Table of mean nearest-neighbour distance and formation energy, calculated with PBE in VASP, covering 11 crystals of space group Amm2. Unlike the other columns, the mean atomic mass follows from the formula alone.

| crystal | mean nearest-neighbour distance (Å) | mean atomic mass (u) | formation energy (eV/atom) |
|---|---|---|---|
| LaZrGa2Pb2 | 2.94 | 130.7 | -0.3200 |
| CuAg11Sn4 | 2.95 | 107.8 | -0.0055 |
| Zr4Zn2In2NiPd | 2.68 | 89.0 | -0.4351 |
| Ta2MoCN2 | 2.07 | 83.0 | -0.7607 |
| MnFeCoPd | 2.52 | 69.0 | 0.0060 |
| Ta2Cu2P3Cl3 | 2.41 | 68.8 | -0.3955 |
| NbFePb2O6 | 2.04 | 65.9 | -1.7188 |
| FeRuP | 2.30 | 62.6 | -0.3951 |
| TaVIn2O8 | 1.84 | 49.1 | -2.1402 |
| CaTi2PbSO5 | 2.03 | 45.5 | -2.4708 |
| KInH2O2 | 1.44 | 31.3 | -1.0112 |

CuAg11Sn4 has the largest mean nearest-neighbour distance, at 2.95 Å. KInH2O2 has the smallest, at 1.44 Å. Most crystals with a higher mean atomic mass have a larger mean nearest-neighbour distance too, but the trend is not strict. Compare Ta2MoCN2 with Ta2Cu2P3Cl3: Ta2MoCN2 has the higher mean atomic mass (83.0 u against 68.8 u) but the smaller mean nearest-neighbour distance (2.07 Å against 2.41 Å).